The change in volume per atom, density of states near the Fermi level and distance to the site's neighbours shown in the table for 8 hafnium-doped crystals are not measured but computed, using r2SCAN as implemented in the unnamed plane-wave code.

```
crystal	crystal structure	defect	change in volume (%)	DOS within 0.4 eV of the Fermi level (states/eV per atom)	mean distance to neighbours (Å)
Co	fcc	Hf-doped, cell of 27 atoms	3.3	0.754	2.584
Ti3WC4	R-3m	Hf-doped, cell of 32 atoms	1.5	0.255	2.226
Ti3Au	Pm-3n	Hf-doped, cell of 32 atoms	1.0	0.998	2.994
Pd	fcc	Hf-doped, cell of 27 atoms	1.0	1.414	2.758
W	Pm-3n	Hf-doped, cell of 32 atoms	0.8	0.436	2.871
ZrV2	I4_1/amd	Hf-doped, +2.4% biaxial strain in the (001) plane, cell of 24 atoms	0.5	1.683	3.038
Pa	fcc	Hf-doped, cell of 27 atoms	-0.4	1.679	3.264
LaTe	rock salt	Hf-doped, cell of 32 atoms	-2.0	0.709	3.042
```

Hf-doped Co stands out with a change in volume per atom of 3.3 %, the largest in the table, while the change in volume per atom of Hf-doped LaTe, at -2.0 %, is the smallest. If we order the crystals by change in volume per atom, we see that those with a larger change in volume per atom mostly have a smaller distance to the site's neighbours, though not in every case. Compare Hf-doped Co with Hf-doped Ti3WC4: Hf-doped Co has the larger change in volume per atom, 3.3 % against 1.5 %, while its distance to the site's neighbours of 2.584 Å is larger than the 2.226 Å of Hf-doped Ti3WC4.